I calculated the mean nearest-neighbour distance, net spin moment per atom and band gap of 7 crystals of three elements with r2SCAN+D3(BJ). The program used was VASP. The results are collected in the table. The mean atomic mass column was not calculated. It comes from the formula of each crystal.

```
crystal,structure,mean atomic mass (u),mean nearest-neighbour distance (Å),net moment per atom (μB),band gap (eV)
HfVSe4,P-3m1,90.9,2.5848,0.18,0.00
V3SnSe8,P-3m1,75.3,2.5348,0.27,0.00
Ga2NiS4,P-3m1,46.6,2.2577,0.29,1.08
VClO,Pmmn,34.1,2.0967,0.67,0.17
VP2S6,R3,33.9,2.0665,0.11,0.00
CuSiO3,Pmma,27.9,1.6847,0.20,1.32
MnC2O6,P2_1/c,19.4,1.3507,0.33,2.10
```

- The columns for mean nearest-neighbour distance and band gap show a trend. The band gap mostly decreases as the mean nearest-neighbour distance increases.
- Comparing Ga2NiS4 and VP2S6 shows an exception. The mean nearest-neighbour distance is larger for Ga2NiS4 (2.2577 Å) than for VP2S6 (2.0665 Å). The band gap, however, is larger for Ga2NiS4 (1.08 eV) than for VP2S6 (0.00 eV).
- The mean band gap differs between two groups. It is 0.04 eV for the 4 crystals that contain vanadium. It is 1.50 eV for the others.